## Calculated effective hole mass, band gap and effective electron mass of crystals that contain oxygen

Below we give the effective hole mass, band gap and effective electron mass for 11 crystals that contain oxygen, as calculated with PW91 in FLEUR MaX-R8.1. The geometries stem from an earlier relaxation at the PBEsol level. The mean atomic mass does not come from the calculations but follows directly from the formula.

| crystal | structure | hole mass (mₑ) | band gap (eV) | mean atomic mass (u) | electron mass (mₑ) |
|---|---|---|---|---|---|
| ZnO | wurtzite | 0.464 | 0.8 | 40.7 | 0.2 |
| Bi2SeO2 | I4/mmm | 0.490 | 0.5 | 105.8 | 0.2 |
| MgZn2CdO4 | P3m1 | 0.571 | 0.5 | 41.4 | 0.2 |
| Al2O3 | C2/m | 4.254 | 4.7 | 20.4 | 0.4 |
| LaYAl2O6 | Fm-3m | 0.805 | 3.2 | 37.8 | 0.5 |
| ZrSiO4 | Cmmm | 1.691 | 1.5 | 30.6 | 0.6 |
| LuScAl2O6 | Fm-3m | 0.682 | 1.8 | 37.0 | 0.7 |
| Li5AgSO2 | P4/mmm | 1.158 | 2.6 | 23.0 | 0.8 |
| YAlO3 | Imma | 1.014 | 4.4 | 32.8 | 0.8 |
| LuTa2AlO8 | Immm | 1.313 | 2.6 | 57.7 | 1.0 |
| ScAlO3 | R3c | 1.106 | 4.7 | 24.0 | 3.2 |

The band gap and the mean atomic mass run in opposite directions: where the band gap is larger, the mean atomic mass is usually lower. The trend does not hold for LaYAl2O6 and ZrSiO4. Although the band gap of LaYAl2O6 is larger (3.2 eV against 1.5 eV), its mean atomic mass is higher (37.8 u against 30.6 u). The trend also fails for YAlO3 relative to Li5AgSO2. For YAlO3 we obtain a band gap of 4.4 eV and a mean atomic mass of 32.8 u, and for Li5AgSO2 the values are 2.6 eV and 23.0 u. Thus YAlO3 has the larger band gap but the higher mean atomic mass. Averaged over the 6 crystals that contain aluminium, the band gap is 3.6 eV. The other crystals give a mean of 1.2 eV. Band gaps calculated with PW91 are usually smaller than measured ones.